## A table of crystals that contain potassium with their longitudinal speed of sound, Poisson's ratio and elastic constant C33

The following table collects the longitudinal speed of sound, Poisson's ratio and elastic constant C33 for 13 crystals that contain potassium. Every entry comes from a calculation with MACE-MPA-0 in MACE 0.3.16.

| crystal | longitudinal speed of sound (km/s) | Poisson's ratio | C33 (GPa) |
|---|---|---|---|
| K3I2Cl (P-3m1) | 2.832 | 0.277 | 19.1 |
| Rb3K3Bi2 (P-6m2) | 2.114 | 0.345 | 21.2 |
| KMg2InS4 (I-42m) | 4.303 | 0.348 | 26.5 |
| KTlI2 (P4/mmm) | 2.111 | 0.297 | 28.9 |
| K2SrC2O6 (R-3m) | 4.890 | 0.287 | 40.8 |
| KC (I4_1/acd) | 5.582 | 0.321 | 55.0 |
| KLi2CuO2 (I4mm) | 4.751 | 0.337 | 83.8 |
| KCeTiO4 (P4/nmm) | 5.465 | 0.280 | 117.3 |
| KLaZrO4 (P4/nmm) | 5.496 | 0.296 | 146.8 |
| Rb2KTa2NbO9 (P3m1) | 4.719 | 0.342 | 210.3 |
| KLaSn2O6 (P4/mmm) | 6.464 | 0.266 | 279.8 |
| KGdCo2O6 (P4/mmm) | 6.136 | 0.305 | 282.6 |
| CsKNb2O6 (P4/mmm) | 7.365 | 0.238 | 314.5 |

The elastic constant C33 ranges from 19.1 GPa for K3I2Cl up to 314.5 GPa for CsKNb2O6. Now compare longitudinal speed of sound with elastic constant C33. On the whole, the crystals with a higher longitudinal speed of sound are also the ones whose elastic constant C33 is higher. An exception appears with KC and Rb2KTa2NbO9. Although KC has the higher longitudinal speed of sound (5.582 km/s against 4.719 km/s), its elastic constant C33 of 55.0 GPa is lower than the 210.3 GPa of Rb2KTa2NbO9. Here is one more exception to the tendency. Compare K3I2Cl (longitudinal speed of sound: 2.832 km/s, elastic constant C33: 19.1 GPa) with KTlI2 (longitudinal speed of sound: 2.111 km/s, elastic constant C33: 28.9 GPa). Of the two, K3I2Cl has the higher longitudinal speed of sound, but its elastic constant C33 is lower. Among the crystals, 8 contain oxygen. Their elastic constant C33 averages 184.5 GPa, and that of the other crystals averages 30.1 GPa. KLi2CuO2 and Rb2KTa2NbO9 have almost equal longitudinal speed of sound, 4.751 km/s and 4.719 km/s. Their elastic constant C33, however, is quite different, 83.8 GPa for KLi2CuO2 and 210.3 GPa for Rb2KTa2NbO9.